# Crystals of space group P4/mmm: density of states near the Fermi level and Fermi velocity

We report calculated density of states near the Fermi level and Fermi velocity for 12 crystals of space group P4/mmm. Calculations used WC in FLEUR. The calculations used structures relaxed at the PBEsol level. Unlike the other columns, the mean atomic mass follows from the chemical formula rather than from calculation.

| crystal | DOS within 0.2 eV of the Fermi level (states/eV per atom) | mean atomic mass (u) | mean Fermi velocity (×10⁵ m/s) |
|---|---|---|---|
| MnFe3 | 1.0 | 55.6 | 2.50 |
| TiTaCu2 | 1.0 | 89.0 | 2.14 |
| HfNbN2 | 0.4 | 74.9 | 8.32 |
| TiNi2W | 1.0 | 87.3 | 2.92 |
| TiRu2W | 0.7 | 108.5 | 4.76 |
| TeSe | 0.6 | 103.3 | 13.01 |
| InAu | 0.3 | 155.9 | 12.40 |
| ZrVC2 | 0.5 | 41.5 | 4.08 |
| ZrNbCN | 0.4 | 52.5 | 7.91 |
| LiFePt2 | 0.8 | 113.2 | 3.62 |
| Co3Cu | 1.1 | 60.1 | 2.87 |
| HfTiCN | 0.3 | 63.1 | 6.86 |

A higher Fermi velocity is mostly accompanied by a lower density of states near the Fermi level. Compared with HfTiCN, TeSe has a higher Fermi velocity (13.01 ×10⁵ m/s against 6.86 ×10⁵ m/s), while its density of states near the Fermi level is higher (0.6 states/eV per atom against 0.3 states/eV per atom). For the subset of 3 crystals that contain nitrogen, the mean density of states near the Fermi level is 0.4 states/eV per atom. For the remaining crystals it is 0.8 states/eV per atom.